This table collects calculated change in volume per atom, substitution energy and distance to the site's neighbours for 19 point defects in crystals that contain silver, obtained with PET-OMat-S in UPET.

| crystal | crystal structure | defect | change in volume (%) | substitution energy (eV) | mean distance to neighbours (Å) |
|---|---|---|---|---|---|
| Ga2Ag2TeS3 | C2 | Pb-doped, cell of 32 atoms | 2.677 | 1.28 | 2.845 |
| Mg2CuAgAs2 | P-4m2 | Pb-doped, cell of 24 atoms | 2.573 | 1.32 | 2.914 |
| Mg2InAgS4 | I-42m | Bi-doped, cell of 40 atoms | 2.033 | 3.25 | 2.732 |
| AlAg | R-3m | In-doped, cell of 32 atoms | 1.538 | 0.52 | 2.954 |
| GaInAg2Te4 | I-4 | Sn-doped, cell of 40 atoms | 1.379 | 0.73 | 2.876 |
| CdAg2SiS4 | Pmn2_1 | As-doped, cell of 32 atoms | 0.873 | 1.63 | 2.326 |
| MgAgSb | P4/nmm | Bi-doped, cell of 24 atoms | 0.678 | 0.18 | 3.110 |
| Li2AgSb | Cmcm | Bi-doped, cell of 32 atoms | 0.645 | 0.37 | 3.020 |
| Mg2AlAgTe4 | I-42m | Ti-doped, cell of 40 atoms | 0.376 | 0.41 | 2.689 |
| Al4Ag | P-6m2 | Ga-doped, cell of 40 atoms | 0.284 | 0.05 | 2.883 |
| YAgGe | P-62m | Ga-doped, cell of 27 atoms | 0.184 | 0.65 | 2.922 |
| AgPt3 | Cu3Au type | Pd-doped, cell of 32 atoms | -0.050 | -0.13 | 2.828 |
| Zr3Ag | P4/mmm | Zn-doped, −1% biaxial strain in the (001) plane, cell of 32 atoms | -0.497 | -0.65 | 3.060 |
| CdCuAgSnSe4 | I-4 | S-doped, cell of 40 atoms | -0.731 | -0.04 | 2.486 |
| MgAlAg2 | Heusler | Pd-doped, cell of 32 atoms | -0.755 | -1.39 | 2.751 |
| Na3In2Ag | Fd-3m | Au-doped, cell of 24 atoms | -0.937 | -0.56 | 2.967 |
| AlAg6Sn | Pmm2 | Cu-doped, cell of 32 atoms | -0.966 | 0.18 | 2.889 |
| InAg2BSe4 | I-4 | Ga-doped, cell of 32 atoms | -1.609 | -0.08 | 2.491 |
| Ag5Pb2O6 | P-31m | Sn-doped, cell of 26 atoms | -1.904 | -1.96 | 2.139 |

The substitution energy ranges from -1.96 eV for Sn-doped Ag5Pb2O6 to 3.25 eV for Bi-doped Mg2InAgS4. Where the substitution energy is higher, the change in volume per atom is usually larger too. Cu-doped AlAg6Sn has a higher substitution energy than Pd-doped AgPt3 (0.18 eV against -0.13 eV), yet its change in volume per atom is smaller: -0.966 % against -0.050 %. A mean substitution energy of 2.05 eV holds for the 3 crystals that contain sulfur, and a mean of -0.02 eV for all others. All defects are neutral. Their energies are given for atoms exchanged with the pure elements.